## Computed surface energy and mean nearest-neighbour distance for a set of films with (001) faces

Below we give the surface energy and mean nearest-neighbour distance for 7 films with (001) faces, as calculated with SevenNet-0 in SevenNet.

| crystal | crystal structure | film | surface energy (J/m²) | mean nearest-neighbour distance (Å) |
|---|---|---|---|---|
| InN(001) | rock salt | 20.9 Å | 0.2 | 2.30 |
| In(001) | bcc | 13.3 Å | 0.3 | 3.25 |
| GaN(001) | rock salt | 12.7 Å | 0.6 | 2.10 |
| MgZnO2(001) | I4_1/amd | 6.5 Å | 0.7 | 2.12 |
| AlPt(001) | P2_13 | 9.7 Å | 1.0 | 2.55 |
| ZrN(001) | rock salt | 9.1 Å | 1.0 | 2.20 |
| NiRuSiGe(001) | P2_1 | 9.4 Å | 1.1 | 2.38 |

No systematic connection between surface energy and mean nearest-neighbour distance appears in these data.